## Table of mean nearest-neighbour distance, band gap and linear thermal expansion coefficient at 300 K for crystals that contain cadmium

For 9 crystals that contain cadmium, we calculated the mean nearest-neighbour distance, band gap and linear thermal expansion coefficient at 300 K with PBEsol, using VASP. The results are collected in the table below.

```
crystal   structure  mean nearest-neighbour distance (Å)  band gap (eV)  linear thermal expansion at 300 K (×10⁻⁶/K)
CdPb2Se3      P-3m1                                2.939          0.340                                        18.47
CaCd      CsCl type                                3.267          0.000                                        20.43
BaCd2P2       P-3m1                                2.756          0.766                                        13.18
CdPb2Te3      P-3m1                                3.115          0.000                                        19.54
CdPb2S3       P-3m1                                2.835          0.638                                        18.36
CdHg3S4          Cm                                2.539          0.000                                         1.96
CdHgTeSe       P3m1                                2.698          0.000                                         4.39
Cd3SnSe4     P4/mmm                                2.806          0.000                                        19.80
MgCdTe2         R3m                                2.794          1.276                                         4.77
```

In most cases, the crystal with the larger mean nearest-neighbour distance also has the larger linear thermal expansion coefficient at 300 K. Against the tendency, the linear thermal expansion coefficient at 300 K of CdPb2Se3 is smaller than that of Cd3SnSe4 (18.47 ×10⁻⁶/K against 19.80 ×10⁻⁶/K), even though CdPb2Se3 has the larger mean nearest-neighbour distance (2.939 Å against 2.806 Å). The mean linear thermal expansion coefficient at 300 K is 18.79 ×10⁻⁶/K among the 3 crystals that contain lead and 10.75 ×10⁻⁶/K among all others.